The table below lists the mean nearest-neighbour distance, Young's modulus, density and Debye temperature of 12 crystals of three elements, all calculated with GFN1-xTB in tblite 0.8.0.

```
crystal   structure  mean nearest-neighbour distance (Å)  Young's modulus (GPa)  density (g/cm³)  elastic Debye temperature (K)
Al2AsP           Cm                               2.3846                  85.56             3.09                            391
Al8As5P3         P2                               2.3869                  83.81             3.30                            374
Al4AsP3       Pm-3m                               2.5690                 107.76             3.38                            454
GaAl3As4      P-43m                               2.4272                  73.98             4.21                            307
Si5Sn2Pb       Cmm2                               2.4979                  57.71             4.74                            241
Ga3AlAs4      P-4m2                               2.4685                  66.27             4.75                            271
In3AsP2      Cmc2_1                               2.5893                  56.91             4.93                            231
In3AsP2       P-4m2                               2.5905                  52.93             4.93                            222
SiGe3Sn2     Cmc2_1                               2.4905                  71.77             5.12                            258
Ti3CN2         C2/c                               2.0948                 305.02             5.39                            736
ScGa3O6         R32                               1.8856                 100.87             5.74                            393
Cu3AgBr4      Pm-3m                               2.7745                  47.77             6.01                            206
```

The Debye temperature follows the Young's modulus fairly well here. In most pairs of crystals, the one with the higher Young's modulus also has the higher Debye temperature. SiGe3Sn2 and Ga3AlAs4 are an example that does not fit. Although the Young's modulus of SiGe3Sn2 is higher (71.77 GPa, versus 66.27 GPa for Ga3AlAs4), its Debye temperature is lower (258 K, versus 271 K). The Debye temperature is highest for Ti3CN2 (736 K) and lowest for Cu3AgBr4 (206 K).